Values of density of states near the Fermi level, volume per atom and formation energy calculated for crystals that contain aluminium

Listed below are the density of states near the Fermi level, volume per atom and formation energy of 11 crystals that contain aluminium, as calculated with r2SCAN using the unnamed plane-wave code.

\begin{tabular}{lrrr}
\hline
crystal & DOS within 0.2 eV of the Fermi level (states/eV per atom) & volume per atom (Å³) & formation energy (eV/atom) \\
\hline
Al4Sb2PN (R3m) & 0.1 & 22.0 & -0.24 \\
AlGaIn2AsN3 (Cm) & 0.1 & 15.5 & -0.32 \\
AlCuPd2 (P4/mmm) & 0.2 & 13.6 & -0.63 \\
Al3NiRu2 (Cmmm) & 0.2 & 12.8 & -0.78 \\
TiTaNbAl5 (P4/mmm) & 0.3 & 16.1 & -0.39 \\
Al4CoNi2Cu (Pmmm) & 0.5 & 11.9 & -0.52 \\
Al2Ru (CdI2 type) & 0.5 & 14.8 & -0.32 \\
AlPt2Mo (Pmm2) & 0.5 & 14.9 & -0.54 \\
AlWSe4 (Cmmm) & 0.7 & 22.5 & -0.38 \\
Al3CoRh (P3m1) & 0.7 & 14.3 & -0.61 \\
Nb3Al2Mo3 (R32) & 0.9 & 16.2 & -0.26 \\
\hline
\end{tabular}

The formation energies and volumes per atom in the table are broadly correlated: crystals with a higher formation energy mostly show a larger volume per atom. One deviation from the trend is found when Al2Ru is compared with TiTaNbAl5: with a higher formation energy (-0.32 eV/atom against -0.39 eV/atom), Al2Ru nevertheless has a volume per atom that is smaller (14.8 Å³ against 16.1 Å³). A further exception is found for Al4CoNi2Cu and AlCuPd2: Al4CoNi2Cu has the higher formation energy of the two (-0.52 eV/atom against -0.63 eV/atom), yet its volume per atom (11.9 Å³) is smaller than that of AlCuPd2 (13.6 Å³). The formation energy ranges from -0.78 eV/atom for Al3NiRu2 to -0.24 eV/atom for Al4Sb2PN.

From calculations of this kind it is not apparent whether all of these crystals can be made. Some of them exist only on paper.